### Worked example: density of states near the Fermi level, work function and surface energy of films with (11-20) faces

Here 10 films with (11-20) faces are compared by their density of states near the Fermi level, work function and surface energy, each value calculated with PBEsol as implemented in VASP 6.6.1.

```
crystal          crystal structure    film  DOS within 0.2 eV of the Fermi level (states/eV per atom)  work function (eV)  surface energy (J/m²)
Si3C(11-20)                    R3m  10.0 Å                                                       0.31               4.747                   0.98
CuIr(11-20)                   R-3m   4.0 Å                                                       1.15               4.531                   2.69
HfMoCN(11-20)                 P3m1   7.4 Å                                                       0.56               4.058                   2.91
ZnCuS2(11-20)                 P3m1   3.7 Å                                                       0.53               5.824                   0.48
ZrTi2WC4(11-20)               R-3m   4.7 Å                                                       0.53               3.976                   3.53
AlCu(11-20)                WC type   5.5 Å                                                       0.49               4.140                   1.32
Ba2Ag2CS(11-20)              P-6m2   8.5 Å                                                       0.56               3.185                   0.61
LaY2(11-20)                  P-6m2   7.2 Å                                                       1.73               2.937                   1.00
Nb4C3(11-20)                   R3m   7.8 Å                                                       0.72               3.764                   3.46
Lu(11-20)                      hcp  10.4 Å                                                       1.71               3.149                   1.26
```

At the top of the range stands LaY2(11-20), with a density of states near the Fermi level of 1.73 states/eV per atom. At the bottom stands Si3C(11-20), with 0.31 states/eV per atom. Density of states near the Fermi level and work function tend to move in opposite directions here, a higher density of states near the Fermi level mostly coming with a smaller work function. Compare CuIr(11-20) with ZrTi2WC4(11-20). With 1.15 states/eV per atom against 0.53 states/eV per atom, CuIr(11-20) has the higher density of states near the Fermi level, and still its work function is larger: 4.531 eV against 3.976 eV.